A table of crystals that contain sulfur with their minimum direct gaps

The table below lists the minimum direct gaps of 9 crystals that contain sulfur, as calculated with LDA (VWN) in FLEUR MaX-R8.1. The structures on which these results rest had been relaxed with r2SCAN beforehand. The mean atomic mass in the table is not a result of the calculations. It follows directly from the chemical formula.

```
crystal      structure  mean atomic mass (u)  minimum direct gap (eV)
AlCuS2        P6_3/mmc                 38.66                      1.5
Zn2AlCuS4        I-42m                 43.69                      1.6
ZnCu2SiSeS3         Cm                 49.46                      0.9
GaInCu2S4        I-42m                 54.98                      0.1
Zn3HgS4           P3m1                 65.62                      0.7
AlAuS2           I-42d                 72.02                      0.7
ZnHgS2          P6_3mc                 82.52                      0.2
Cd4Se3S          P-43m                 89.83                      0.4
PtS           P4_2/mmc                113.57                      0.4
```

Of the crystals in the table, Zn2AlCuS4 has the largest minimum direct gap, at 1.6 eV, and GaInCu2S4 the smallest, at 0.1 eV. On the whole, crystals with a higher mean atomic mass have a smaller minimum direct gap. Consider, as a counterexample, Cd4Se3S and GaInCu2S4. The mean atomic mass is 89.83 u for Cd4Se3S and 54.98 u for GaInCu2S4, whereas the minimum direct gap is 0.4 eV and 0.1 eV, so the minimum direct gap of Cd4Se3S is larger despite its higher mean atomic mass. Averaged over the 3 crystals that contain aluminium, the minimum direct gap is 1.3 eV. For the remaining crystals the mean is 0.5 eV.